**Distance to the site's neighbours and change in volume per atom of point defects in crystals that contain tantalum from calculation**

All values of distance to the site's neighbours and change in volume per atom in the table refer to 17 point defects in crystals that contain tantalum and were computed with VASP 6.6.1 at the r2SCAN level.

| crystal | crystal structure | defect | mean distance to neighbours (Å) | change in volume (%) |
|---|---|---|---|---|
| TaC | rock salt | Ti-doped, cell of 54 atoms | 2.23 | -0.2 |
| ScTaO4 | P2/c | Hf-doped, cell of 24 atoms | 2.08 | 1.4 |
| Li2TaNbO6 | R3 | Zn-doped, cell of 40 atoms | 2.15 | 1.0 |
| BaTaO3 | R-3m | 25% La, −2% biaxial strain in the (111) plane | 2.27 | 6.9 |
| TaW2MoN4 | Amm2 | 8.33% C | 2.20 | 0.1 |
| HfTaC2 | Cm | 16.7% N | 2.28 | -0.7 |
| TiTa3C4 | C2/m | 25% S | 2.51 | 11.6 |
| ScTaN2 | P6_3/mmc | O-doped, cell of 32 atoms | 2.25 | 0.1 |
| TaWMo2P4 | Amm2 | 12.5% S | 2.47 | 0.0 |
| Ta3Nb3C2N | P3 | 25% S | 2.36 | 4.1 |
| TaVO5 | Pmm2 | 5% N | 1.69 | 0.2 |
| Ta4Nb2N3 | C2/m | 8.33% Sb | 2.48 | 1.7 |
| TaNbN2 | P-6 | 11.1% W | 2.00 | -0.3 |
| TaNb3N4 | Cm | P-doped, cell of 24 atoms | 2.36 | 4.0 |
| TaAl4Ir5 | P4/mmm | Nb-doped, cell of 40 atoms | 2.87 | 0.0 |
| TaNbP2 | C2 | 16.7% Ti | 2.52 | -0.2 |
| TaMo5 | Cmmm | 5% Pb | 2.86 | 1.9 |

The change in volume per atom is largest for TiTa3C4 with 25% S (11.6 %) and smallest for HfTaC2 with 16.7% N (-0.7 %). The data do not reveal a clear dependence of the change in volume per atom on the distance to the site's neighbours. With distances to the site's neighbours of 2.51 Å and 2.48 Å, TiTa3C4 with 25% S and Ta4Nb2N3 with 8.33% Sb are nearly alike in this respect, whereas their changes in volume per atom, 11.6 % and 1.7 %, are clearly not.